# Crystals of space group Pbam and their calculated formation energy and band gap

Using VASP 6.6.1 with r2SCAN, we computed the formation energy and band gap of 10 crystals of space group Pbam, and the table reports the results. Only the mean atomic mass is not a computed quantity here, as it is determined by the formula.

```
crystal,mean atomic mass (u),formation energy (eV/atom),band gap (eV)
Nb2Pd3Te8,117.37,-0.49,0.260
Nb2Se5,82.95,-0.56,0.282
Nb2Pd3Se8,87.45,-0.73,0.707
Ta2S5,74.60,-0.82,0.799
Nb2Pd3S8,58.58,-0.84,0.817
Zn2SnO4,44.78,-1.73,1.949
Ca2Mn2O5,30.00,-2.66,0.000
Ca2GeO4,30.97,-2.71,3.389
PbZrO3,69.28,-2.77,3.240
Nb2O5,37.97,-2.86,3.025
```

The mean atomic mass and the formation energy broadly rise together: a higher mean atomic mass usually goes with a higher formation energy. Compared with Zn2SnO4, PbZrO3 has a higher mean atomic mass (69.28 u versus 44.78 u) but a formation energy that is lower (-2.77 eV/atom versus -1.73 eV/atom), contrary to the general tendency. The formation energy rises steadily through the series Nb2Pd3S8 -0.84 eV/atom, Nb2Pd3Se8 -0.73 eV/atom, Nb2Pd3Te8 -0.49 eV/atom, in which one element moves down its group. Among these crystals, Nb2Pd3Te8 has the highest formation energy, -0.49 eV/atom, and Nb2O5 the lowest, -2.86 eV/atom. A mean formation energy of -2.55 eV/atom is found for the 5 crystals that contain oxygen, compared with -0.69 eV/atom for the rest.